Below are 11 crystals with the fcc structure with their density and lattice parameter a. The values were calculated with BLYP, using VASP. BLYP usually gives volumes slightly larger than measured, and so densities slightly too low.

```
crystal,density (g/cm³),a (Å)
W,17.83,4.091
Ta,15.42,4.272
Ru,11.54,3.875
Pd,10.79,4.031
Tc,10.63,3.928
Bi,10.01,5.177
Nb,7.94,4.267
Sn,6.38,4.980
As,5.78,4.415
La,5.76,5.430
Mg,1.71,4.554
```

On the whole, the lattice parameter a is smaller where the density is higher. Not every pair follows the tendency. Ta has a higher density than Tc (15.42 g/cm³ against 10.63 g/cm³), yet its lattice parameter a of 4.272 Å is larger than the 3.928 Å of Tc. A further exception is Bi compared with As. Bi has the higher density (10.01 g/cm³ versus 5.78 g/cm³), while its lattice parameter a of 5.177 Å is larger than that of As, which is 4.415 Å. The density is highest for W (17.83 g/cm³) and lowest for Mg (1.71 g/cm³).